We calculated the minimum direct gap and mean nearest-neighbour distance of 13 crystals that contain chlorine with PBEsol, using GPAW 26.7.0, and collected the results in this table.

```
crystal	minimum direct gap (eV)	mean nearest-neighbour distance (Å)
Cu5Br2Cl3 (Immm)	0.4	2.515
AgCl (wurtzite)	1.0	2.542
Cs4NaLiSb2Cl12 (I4/mmm)	1.1	2.816
TaClO2 (P4/mmm)	2.0	2.066
K2TiCl6 (Fm-3m)	2.1	2.577
Cs2AgBiCl6 (Fm-3m)	2.6	2.871
SnClF (P4/nmm)	2.7	2.646
CsInBrCl (P4mm)	2.7	3.381
ScCl3 (ReO3 type)	3.2	2.460
MgCl2 (P6_3/mmc)	3.8	2.414
CsScCl4 (P4_2/nmc)	4.5	2.524
RbCl (P6_3/mmc)	4.7	3.199
Na4BrCl3 (Pm-3m)	4.8	2.841
```

Among these, Na4BrCl3 has the largest minimum direct gap (4.8 eV) and Cu5Br2Cl3 has the smallest minimum direct gap (0.4 eV). The minimum direct gap doesn't follow the mean nearest-neighbour distance in any obvious pattern across this table.